Degree of spin polarisation near the Fermi level and volume per atom of crystals that contain ruthenium

The table below lists the degree of spin polarisation near the Fermi level and volume per atom of 15 crystals that contain ruthenium, all calculated with PBEsol in GPAW 26.7.0.

| crystal | degree of spin polarisation (%) | volume per atom (Å³) |
|---|---|---|
| FeRuBi2O6 (R-3m) | 94 | 12.6 |
| Co7Ru (Im-3m) | 75 | 11.2 |
| HfRuSn2O6 (Fm-3m) | 67 | 12.8 |
| NbCoAgRu (Pmmm) | 64 | 14.1 |
| VRuO3 (R32) | 63 | 9.7 |
| AlCoAgRu (F-43m) | 55 | 13.6 |
| NiCu2Ru (P4/mmm) | 45 | 11.8 |
| Co3Cu2Ru (Pmmm) | 45 | 11.4 |
| MnNiRuGe (F-43m) | 32 | 12.6 |
| Ru3Pb2Se2 (R-3m) | 26 | 19.0 |
| Ni7Ru (Im-3m) | 25 | 11.0 |
| SrCaRu2O6 (Imm2) | 19 | 11.6 |
| CoRu2 (fluorite) | 13 | 14.1 |
| CoNi2Ru (F-43m) | 3 | 11.5 |
| CoRu7 (Cmmm) | 0 | 13.5 |

Between the degree of spin polarisation near the Fermi level and the volume per atom there is no clear relation in this table. The largest volume per atom in the table belongs to Ru3Pb2Se2 (19.0 Å³), the smallest to VRuO3 (9.7 Å³).